## Results for shear modulus, Poisson's ratio, density and bulk modulus of crystals of space group P6_3/mmc

The following table gives the calculated shear modulus, Poisson's ratio, density and bulk modulus of 11 crystals of space group P6_3/mmc. The calculations were carried out with PET-OMAD-S in UPET 0.3.1.

```
crystal  shear modulus (GPa)  Poisson's ratio  density (g/cm³)  bulk modulus (GPa)
CaSe                   10.20           0.3786            3.185               38.60
KLiTe                  12.89           0.1929            3.179               16.69
LiH                    14.49           0.2833            0.731               28.61
LiMgSn                 16.39           0.3024            3.848               36.02
TiGe                   18.51           0.4029            4.780               89.14
KZnAs                  23.06           0.2366            3.849               36.09
BaAuSb                 27.41           0.2631            8.383               48.72
InAgO2                 30.21           0.3843            7.204              120.47
LiLaSi                 32.74           0.2442            4.407               53.07
MgAlAu2                43.59           0.3183           10.499              105.40
GaAgO2                 45.59           0.3599            7.293              147.55
```

At one end of the range lies GaAgO2, with a bulk modulus of 147.55 GPa, and at the other end lies KLiTe, with a bulk modulus of 16.69 GPa. Crystals with a higher density tend to have a higher bulk modulus as well. An exception is provided by BaAuSb and TiGe. The density is higher for BaAuSb, at 8.383 g/cm³ compared with 4.780 g/cm³, yet the bulk modulus of BaAuSb is lower, at 48.72 GPa compared with 89.14 GPa. A further exception is provided by MgAlAu2 and GaAgO2. The higher density is found for MgAlAu2 (10.499 g/cm³ against 7.293 g/cm³), yet its bulk modulus of 105.40 GPa is lower than the 147.55 GPa obtained for GaAgO2.